Listed here are the defect formation energy and maximum atomic spin moment of 15 lithium vacancies, each value calculated with PBEsol in Quantum ESPRESSO.

| crystal | crystal structure | defect | defect formation energy (eV) | max. spin moment of an atom (μB) |
|---|---|---|---|---|
| Li2MnF6 | P4_2/mnm | Li vacancy, cell of 35 atoms | 6.04 | 2.272 |
| LiBO2 | P2_1/c | Li vacancy, cell of 31 atoms | 5.43 | 0.182 |
| Li2CdSiO4 | C2/m | Li vacancy, −2.4% biaxial strain in the (001) plane, cell of 23 atoms | 3.95 | 0.172 |
| Li2NbBiO6 | R3 | Li vacancy (site 2 of 2), cell of 39 atoms | 5.43 | 0.157 |
| Li3VO4 | Pmn2_1 | Li vacancy (site 1 of 2), cell of 31 atoms | 5.45 | 0.146 |
| LiInO2 | I4_1/amd | Li vacancy, +1.2% biaxial strain in the (001) plane, cell of 31 atoms | 4.60 | 0.145 |
| Li7NbO6 | R3 | Li vacancy (site 3 of 3), cell of 27 atoms | 4.21 | 0.141 |
| LiCoO2 | R-3m | Li vacancy, cell of 27 atoms | 2.82 | 0.119 |
| LiGaSiO4 | C2/m | Li vacancy, cell of 27 atoms | 5.22 | 0.115 |
| Li2HfMoO6 | R3 | Li vacancy (3-fold site), cell of 39 atoms | 4.98 | 0.109 |
| LiO | P6_3/mmc | Li vacancy (site 2 of 2), cell of 31 atoms | 3.33 | 0.108 |
| Li2NbSbO6 | R-3 | Li vacancy, cell of 39 atoms | 5.13 | 0.101 |
| Li3AlGa2O6 | C2/m | Li vacancy (site 2 of 2), cell of 35 atoms | 4.94 | 0.093 |
| LiTaO3 | R-3 | Li vacancy, cell of 39 atoms | 5.58 | 0.066 |
| LiNO3 | R-3c | Li vacancy, cell of 39 atoms | 5.09 | 0.036 |

The maximum atomic spin moment and the defect formation energy do not appear to be related in any clear way here. I would point to the Li vacancy in Li2HfMoO6 and the Li vacancy in LiO, whose maximum atomic spin moment is 0.109 μB and 0.108 μB, nearly the same, while the defect formation energy is 4.98 eV for the Li vacancy in Li2HfMoO6 and 3.33 eV for the Li vacancy in LiO. The maximum atomic spin moment ranges from 0.036 μB for the Li vacancy in LiNO3 to 2.272 μB for the Li vacancy in Li2MnF6. All defects are treated as neutral. Their energies refer to exchange of atoms with the pure elements.